Results for indium-doped crystals: density of states near the Fermi level, change in volume per atom and substitution energy

Below are 17 indium-doped crystals. Their density of states near the Fermi level, change in volume per atom and substitution energy come from calculations with r2SCAN, run in the unnamed code.

| crystal | crystal structure | defect | DOS within 0.4 eV of the Fermi level (states/eV per atom) | change in volume (%) | substitution energy (eV) |
|---|---|---|---|---|---|
| CaRuO3 | P6_322 | In-doped, cell of 30 atoms | 0.5 | -1.76 | 3.59 |
| CaCu2O3 | Pmmn | In-doped, cell of 48 atoms | 0.3 | -0.83 | 3.16 |
| SiGeSn2 | P3m1 | In-doped, cell of 32 atoms | 0.1 | -0.26 | 0.01 |
| ScAgSn | P-62m | In-doped, cell of 27 atoms | 0.3 | -0.12 | 0.23 |
| RhSn2 | I4/mcm | In-doped, cell of 24 atoms | 0.4 | -0.10 | -0.14 |
| Mo3Sn | Pm-3n | In-doped, cell of 32 atoms | 0.6 | -0.05 | 0.24 |
| TaC | rock salt | In-doped, cell of 54 atoms | 0.3 | 0.72 | 4.77 |
| TaAl3 | I4/mmm | In-doped, cell of 36 atoms | 0.2 | 1.15 | 1.09 |
| Al3Ru2 | I4/mmm | In-doped, cell of 45 atoms | 0.3 | 1.19 | 1.96 |
| Y3Pt4 | R-3 | In-doped, cell of 28 atoms | 0.5 | 1.42 | 2.31 |
| Zr5TaGe4 | P4/m | In-doped, cell of 30 atoms | 0.6 | 1.42 | 1.86 |
| W4Si7Ge | Amm2 | In-doped, cell of 36 atoms | 0.2 | 1.86 | 2.22 |
| HgPt2Se3 | P-3m1 | In-doped, cell of 36 atoms | 0.2 | 1.88 | 0.37 |
| CaZn2Sb2 | P-3m1 | In-doped, cell of 30 atoms | 0.1 | 1.89 | 0.76 |
| Ba2IrO4 | I4/mmm | In-doped, cell of 35 atoms | 0.4 | 1.93 | -3.04 |
| TiIrO4 | Cmmm | In-doped, cell of 24 atoms | 0.4 | 2.26 | -1.91 |
| CoSi | CsCl type | In-doped, cell of 32 atoms | 0.5 | 4.34 | 6.45 |

The substitution energy does not follow the density of states near the Fermi level in any obvious way. Neither one rises or falls with the other across the table. The substitution energy is highest for In-doped CoSi (6.45 eV) and lowest for In-doped Ba2IrO4 (-3.04 eV).

We treat the defects as neutral. Each energy assumes that atoms are exchanged with the pure elements.